### Elastic constant C11, Debye temperature and elastic constant C44 of crystals that contain carbon

For 12 crystals that contain carbon, the elastic constant C11, Debye temperature and elastic constant C44 were calculated with PET-OMat-S. The calculations were done in UPET. The table shows the results.

```
crystal               C11 (GPa)  elastic Debye temperature (K)  C44 (GPa)
VMoC2 (R-3m)                522                         775.49        203
Ta2NbCN2 (P3m1)             553                         584.97        168
Zr2CrCN2 (P-3m1)            461                         704.10        159
Hf3Ti3Al6C10 (P-3m1)        404                         697.09        154
TiAlWC (P6_3mc)             307                         509.79        126
ZrTaAlC (P-3m1)             265                         452.93        107
TiWC (P3m1)                 424                         455.33         88
Si14SnC (P-42m)             149                         553.73         70
Fe4C (Pm-3m)                314                         387.84         31
Ti4V2CN (P-3m1)             255                         441.93         27
VInSnC (P3m1)                64                         187.88         17
Cd3Ge3B2C2 (P-6m2)          147                         246.17         12
```

Most crystals with a higher Debye temperature also show a higher elastic constant C44. This does not have to hold for every pair. The trend does not hold for Si14SnC and ZrTaAlC. Si14SnC has a Debye temperature of 553.73 K, while ZrTaAlC has 452.93 K. However, Si14SnC has an elastic constant C44 of 70 GPa, which is lower than the 107 GPa of ZrTaAlC. The table spans values of the Debye temperature from 187.88 K to 775.49 K. The top value is found for VMoC2. The bottom value is found for VInSnC.